### Mean nearest-neighbour distance, density and band gap of crystals of space group Cm that contain bromine

The table covers 11 crystals of space group Cm that contain bromine. Its columns give the mean nearest-neighbour distance, density and band gap, as calculated with PBE in VASP.

| crystal | mean nearest-neighbour distance (Å) | density (g/cm³) | band gap (eV) |
|---|---|---|---|
| K4P3Br3 | 2.8251 | 1.9 | 1.892 |
| Rb4P3Br3 | 2.9251 | 2.4 | 1.976 |
| Cs4P3Br3 | 3.0415 | 2.7 | 2.084 |
| Cs2SnI3BrCl2 | 2.9753 | 3.9 | 0.744 |
| CsRbSnI4Br2 | 3.0137 | 4.1 | 0.698 |
| Cu2BrCl | 2.3743 | 4.6 | 0.522 |
| ZnCdPBr | 2.5934 | 4.8 | 0.000 |
| CuAg2TeS3Br | 2.4106 | 5.0 | 0.892 |
| Cu3I2Br | 2.5568 | 5.5 | 0.803 |
| Nb3As3IBr2 | 2.5964 | 6.1 | 0.000 |
| Pb4AsTe2Br | 3.0863 | 7.6 | 0.310 |

Crystals with a higher density mostly have a smaller band gap. Compare CuAg2TeS3Br and CsRbSnI4Br2. The density is 5.0 g/cm³ for CuAg2TeS3Br and 4.1 g/cm³ for CsRbSnI4Br2. The band gap is 0.892 eV for CuAg2TeS3Br and 0.698 eV for CsRbSnI4Br2. So CuAg2TeS3Br has the higher density but the larger band gap. The 4 crystals that contain phosphorus have a mean band gap of 1.488 eV. The others have a mean of 0.567 eV. In the series K4P3Br3 1.892 eV, Rb4P3Br3 1.976 eV, Cs4P3Br3 2.084 eV, one element moves down its group. The band gap rises at each step. Band gaps calculated with PBE are usually smaller than measured ones.